Calculated formation energy and lattice parameter a of crystals of space group Pmn2_1 that contain germanium

This section reports formation energy and lattice parameter a of 8 crystals of space group Pmn2_1 that contain germanium, computed with LDA in CP2K 2026.2.

```
crystal   formation energy (eV/atom)   a (Å)
Ge7Sn                           0.05  4.0214
SiGe7                           0.03  3.9219
Zr2SiGe                        -0.95  3.7889
Ge7C                            0.35  3.7592
Ni4SiGe3                       -0.36  3.3788
GeSnO4                         -1.88  3.0362
TiGeO4                         -2.69  2.8828
SiGeO4                         -2.50  2.7588
```

Of the crystals listed, Ge7C has the highest formation energy, at 0.35 eV/atom, and TiGeO4 the lowest, at -2.69 eV/atom. Crystals with a higher formation energy tend to have a larger lattice parameter a as well, though not in every case. The tendency does not hold for Ge7C compared with SiGe7. With a higher formation energy (0.35 eV/atom, against 0.03 eV/atom for SiGe7), Ge7C has a smaller lattice parameter a, 3.7592 Å against 3.9219 Å. For the 3 crystals in the table that contain oxygen, the formation energy averages -2.36 eV/atom. The remaining crystals average -0.18 eV/atom.